### Computed outward shift of the neighbours and maximum shift of a host atom for ruthenium vacancies

Here we look at 9 ruthenium vacancies. For each one, the outward shift of the neighbours and maximum shift of a host atom were computed with r2SCAN, using the unnamed code, and the results are collected in the table.

| crystal | crystal structure | defect | mean outward shift of neighbours (Å) | max. shift of a host atom (Å) |
|---|---|---|---|---|
| Nb7Ru | I4/mmm | Ru vacancy, cell of 31 atoms | -0.003 | 0.04 |
| RuTe2 | Pa-3 | Ru vacancy, cell of 23 atoms | 0.038 | 0.05 |
| RuW | WC type | Ru vacancy, cell of 35 atoms | -0.005 | 0.05 |
| PtRu3 | Imm2 | Ru vacancy (next to 3 Pt and 9 Ru), cell of 35 atoms | -0.013 | 0.06 |
| RuMo | WC type | Ru vacancy, +1.2% biaxial strain in the (0001) plane, cell of 35 atoms | -0.004 | 0.06 |
| PtRu2 | Immm | Ru vacancy, cell of 26 atoms | 0.007 | 0.08 |
| RuAs2 | Pnnm | Ru vacancy, cell of 23 atoms | -0.061 | 0.15 |
| Al7AgPt5Ru2 | R3m | Ru vacancy (site 1 of 2), cell of 44 atoms | -0.029 | 0.46 |
| RuWN | P4/nmm | Ru vacancy, cell of 23 atoms | -0.111 | 0.67 |

For outward shift of the neighbours, the table runs from -0.111 Å for the Ru vacancy in RuWN up to 0.038 Å for the Ru vacancy in RuTe2. As a rough rule, crystals with a larger outward shift of the neighbours tend to have a smaller maximum shift of a host atom. The trend breaks for the Ru vacancy in PtRu2 and the Ru vacancy in RuW: the Ru vacancy in PtRu2 has a larger outward shift of the neighbours (0.007 Å, against -0.005 Å for the Ru vacancy in RuW), but the maximum shift of a host atom of the Ru vacancy in PtRu2 is larger, at 0.08 Å against 0.05 Å.